r2SCAN calculations in the unnamed code gave the bulk modulus, shear modulus and Debye temperature listed here for 17 crystals that contain tin.

| crystal | structure | bulk modulus (GPa) | shear modulus (GPa) | elastic Debye temperature (K) |
|---|---|---|---|---|
| WSn2 | P6_422 | 146.2 | 77 | 313.3 |
| ZnAg2SnS4 | I-42m | 61.9 | 18 | 228.9 |
| ScAuSn | half-Heusler | 100.5 | 51 | 281.4 |
| SnSiO4 | F-43m | 116.8 | 24 | 359.8 |
| CuAgSn | I4/mmm | 77.2 | 17 | 179.6 |
| Zr2SnC | P6_3/mmc | 137.4 | 89 | 442.8 |
| SiGe2Sn | P-4m2 | 67.2 | 47 | 349.5 |
| CuAgSn | half-Heusler | 87.7 | 23 | 209.8 |
| SnPb2Se3 | P-3m1 | 51.5 | 30 | 218.3 |
| Si9Ge2Sn | Cm | 86.0 | 61 | 508.8 |
| RbKSn2O3 | R-3m | 29.7 | 24 | 274.1 |
| Si2SnC | P31m | 112.0 | 77 | 529.6 |
| SrCaSn2O6 | P4/mmm | 169.2 | 97 | 572.6 |
| Ge7Sn | P-43m | 65.3 | 48 | 339.1 |
| SiSn4 | R-3m | 48.7 | 28 | 242.6 |
| GeSn2Se4 | C2/m | 47.2 | 18 | 202.2 |
| Si7SnC8 | F-43m | 212.1 | 176 | 993.6 |

The bulk modulus ranges from 29.7 GPa for RbKSn2O3 to 212.1 GPa for Si7SnC8. On the whole, the bulk modulus is higher where the shear modulus is higher.

One exception is SiSn4 compared with CuAgSn (I4/mmm): a higher shear modulus (28 GPa against 17 GPa), but a lower bulk modulus (48.7 GPa against 77.2 GPa). Averaged over the 3 crystals that contain carbon, the bulk modulus is 153.8 GPa. For the others it is 82.5 GPa.